**Computed heat capacity at 300 K and isotopically pure lattice thermal conductivity at 300 K: crystals of space group P3m1**

For 17 crystals of space group P3m1, heat capacity at 300 K and isotopically pure lattice thermal conductivity at 300 K were calculated with PBEsol, using VASP 6.6.1.

| crystal | isobaric heat capacity at 300 K (J/(K·mol of atoms)) | lattice thermal conductivity at 300 K, single isotopes (W/(m K)) |
|---|---|---|
| Al3As2P | 21.7 | 47.80 |
| GaBPN | 16.6 | 145.98 |
| ScAl2N3 | 16.7 | 88.07 |
| AlBPN | 15.6 | 201.09 |
| AlBP2 | 18.7 | 55.57 |
| Al2AsP | 21.4 | 45.12 |
| B2PN | 13.3 | 55.75 |
| Al2SbAs | 22.5 | 28.95 |
| Zn2TeS | 23.6 | 9.63 |
| MgCd2Se3 | 23.7 | 5.06 |
| MgCdS2 | 22.6 | 12.58 |
| MgHgSe2 | 23.7 | 2.09 |
| Ga3AsP2 | 22.4 | 39.56 |
| MgZn2S3 | 22.4 | 17.29 |
| MgCdSeS | 23.1 | 9.43 |
| MgZnO2 | 19.3 | 45.00 |
| Zn2BeS3 | 21.4 | 24.54 |

The isotopically pure lattice thermal conductivity at 300 K and the heat capacity at 300 K tend to move in opposite directions: a higher isotopically pure lattice thermal conductivity at 300 K mostly comes with a lower heat capacity at 300 K. An exception: Al3As2P has a higher isotopically pure lattice thermal conductivity at 300 K than MgZnO2 (47.80 W/(m K) against 45.00 W/(m K)), while its heat capacity at 300 K is higher (21.7 J/(K·mol of atoms) against 19.3 J/(K·mol of atoms)).

A further exception: GaBPN has a higher isotopically pure lattice thermal conductivity at 300 K than B2PN, 145.98 W/(m K) against 55.75 W/(m K), but its heat capacity at 300 K is higher, 16.6 J/(K·mol of atoms) against 13.3 J/(K·mol of atoms). AlBP2 and B2PN have nearly the same isotopically pure lattice thermal conductivity at 300 K, 55.57 W/(m K) and 55.75 W/(m K), but their heat capacity at 300 K differs clearly: 18.7 J/(K·mol of atoms) against 13.3 J/(K·mol of atoms). Averaged over the 4 crystals that contain nitrogen, the heat capacity at 300 K is 15.6 J/(K·mol of atoms). The remaining crystals average 22.0 J/(K·mol of atoms).